For 16 crystals that contain sulfur, densities of states near the Fermi level were computed with WC, using SIESTA, and are collected below. The geometries used here come from an earlier relaxation with PBEsol. Mean atomic mass comes from the chemical formula, not from the calculations.

| crystal | mean atomic mass (u) | DOS within 0.2 eV of the Fermi level (states/eV per atom) |
|---|---|---|
| Mn2NiS4 (C2/m) | 42.40 | 0.715 |
| La2VCoS6 (P4/mmm) | 58.01 | 0.666 |
| BaCoSO (Cmcm) | 61.08 | 0.623 |
| La2NbCoS6 (P4/mmm) | 62.20 | 0.618 |
| Ag4S3 (R-3m) | 75.38 | 0.616 |
| HfVS4 (Cmmm) | 59.61 | 0.605 |
| ZnCoPb2S4 (P4/mmm) | 83.37 | 0.578 |
| Nb5Se2S2 (C2/m) | 76.29 | 0.525 |
| Sr2RuS2O2 (I4/mmm) | 53.20 | 0.507 |
| Cr2NiS4 (C2/m) | 41.56 | 0.484 |
| Sr2MnS4 (I4/mmm) | 51.20 | 0.444 |
| Ba2VCrS6 (P-3m1) | 57.00 | 0.369 |
| Ba2VGeS6 (P-3m1) | 59.06 | 0.354 |
| MnS (wurtzite) | 43.50 | 0.351 |
| Ba2TiNbS6 (P-3m1) | 60.78 | 0.112 |
| HfSnS4 (Cmmm) | 70.91 | 0.092 |

Range of density of states near the Fermi level: from 0.092 states/eV per atom for HfSnS4 up to 0.715 states/eV per atom for Mn2NiS4. Across these crystals, mean atomic mass and density of states near the Fermi level do not follow each other in any evident way.